The table below lists the volume per atom, transverse speed of sound and estimated Vickers hardness of 10 crystals that contain phosphorus, calculated with PBEsol in VASP.

| crystal | structure | volume per atom (Å³) | transverse speed of sound (km/s) | estimated Vickers hardness (GPa) |
|---|---|---|---|---|
| Al3BAsP3 | Pmm2 | 18.610 | 4.20 | 7.72 |
| Ga2SbP | P3m1 | 24.147 | 2.70 | 5.51 |
| Al6Sb2As3P | P31m | 24.416 | 3.05 | 5.25 |
| Al6Sb2As3P | C2 | 24.464 | 3.08 | 5.37 |
| Al4Sb2AsP | Pm | 25.324 | 3.03 | 5.22 |
| In4AsP3 | P-4m2 | 26.075 | 2.49 | 4.67 |
| In4AsP3 | I-42m | 26.078 | 2.48 | 4.65 |
| AlInSbP | P-4m2 | 27.028 | 2.56 | 4.46 |
| In5As3P2 | R3m | 27.114 | 2.32 | 4.30 |
| In6As5P | P3m1 | 27.777 | 2.19 | 3.96 |

Among these crystals, In6As5P has the largest volume per atom, at 27.777 Å³, and Al3BAsP3 the smallest, at 18.610 Å³. A crystal with a higher estimated Vickers hardness usually has a smaller volume per atom, with some exceptions. Al6Sb2As3P (C2) and Al6Sb2As3P (P31m) run against this tendency. Al6Sb2As3P (C2) has the higher estimated Vickers hardness of the two (5.37 GPa and 5.25 GPa), while its volume per atom is larger (24.464 Å³ and 24.416 Å³).